Here we look at 15 crystals that contain iridium. Their density, mean nearest-neighbour distance and formation energy were calculated with LDA in VASP 6.6.1 and are given in the table.

```
crystal       structure  density (g/cm³)  mean nearest-neighbour distance (Å)  formation energy (eV/atom)
Pt2RhIr            P3m1           19.933                                2.671                       0.033
ThIr2       cubic Laves           18.681                                2.840                      −0.818
TiIr3        Cu3Au type           18.597                                2.701                      −0.743
Co2PtIr2Ru           Pm           17.253                                2.519                       0.064
FeIr               R-3m           16.557                                2.573                      −0.050
Ta2Co5Ir           Amm2           14.782                                2.468                      −0.381
Cu11Ag3Ir2         P3m1           11.661                                2.526                       0.129
Nb6AuIr            Pm-3           11.624                                2.608                      −0.269
ScIrSb            P-62m           10.840                                2.707                      −0.787
AlCu6Ir            R-3m           10.595                                2.450                       0.005
Ir3MoO8            C2/m           10.488                                1.953                      −1.465
Al2RhIr            P3m1           10.260                                2.484                      −0.333
Co2NiIrGe4           Pm           10.233                                2.346                      −0.347
TiIr3O8            C2/m            9.999                                1.948                      −1.723
CoNiIrSi6          Imm2            6.605                                2.311                      −0.563
```

As a rule of thumb for this table, the mean nearest-neighbour distance is larger in crystals whose density is higher. The tendency does not hold everywhere. Compare Co2PtIr2Ru and ScIrSb: the density is 17.253 g/cm³ for Co2PtIr2Ru and 10.840 g/cm³ for ScIrSb, while the mean nearest-neighbour distance is 2.519 Å for Co2PtIr2Ru and 2.707 Å for ScIrSb, so the mean nearest-neighbour distance of Co2PtIr2Ru is smaller. ThIr2 has the largest mean nearest-neighbour distance here, 2.840 Å, while TiIr3O8 has the smallest mean nearest-neighbour distance, 1.948 Å. With densities of 10.595 g/cm³ and 10.488 g/cm³, AlCu6Ir and Ir3MoO8 are nearly alike in this respect, yet the mean nearest-neighbour distance of AlCu6Ir is 2.450 Å and that of Ir3MoO8 is 1.953 Å.